### Results for crystals that contain niobium: elastic constant C13, Drude plasma energy and Poisson's ratio

This table collects calculated elastic constant C13, Drude plasma energy and Poisson's ratio for 14 crystals that contain niobium. The calculations used PBEsol and were carried out in the unnamed code.

| crystal | structure | C13 (GPa) | Drude plasma energy (eV) | Poisson's ratio |
|---|---|---|---|---|
| TaNb | P4/nmm | 152.1 | 8.40 | 0.371 |
| Nb2Mo3 | I4/mmm | 148.9 | 7.33 | 0.324 |
| NbW3 | P4/mmm | 183.6 | 7.32 | 0.306 |
| Zr2NbCN2 | I4mm | 111.6 | 6.59 | 0.245 |
| TiNb2C3 | P-3m1 | 178.4 | 6.18 | 0.213 |
| NbC | NiAs type | 200.8 | 5.45 | 0.301 |
| TiNb2Ru3 | P4/mmm | 211.9 | 5.30 | 0.360 |
| Nb2CuRu | P4/mmm | 189.0 | 5.00 | 0.381 |
| NbAl2Ru3 | P4/mmm | 149.2 | 4.89 | 0.285 |
| NbVCS | R3m | 148.4 | 4.04 | 0.278 |
| NbMo2CN2 | P3m1 | 210.7 | 3.99 | 0.249 |
| NbWSiC | P3m1 | 186.7 | 3.89 | 0.329 |
| TiNbPtRu | P4mm | 189.6 | 3.87 | 0.346 |
| Ta2NbVC2 | P3m1 | 137.2 | 2.50 | 0.289 |

Sorting by Drude plasma energy does not produce any recognizable order in the elastic constant C13. TaNb shows the highest Drude plasma energy in the table (8.40 eV). The lowest Drude plasma energy belongs to Ta2NbVC2 (2.50 eV).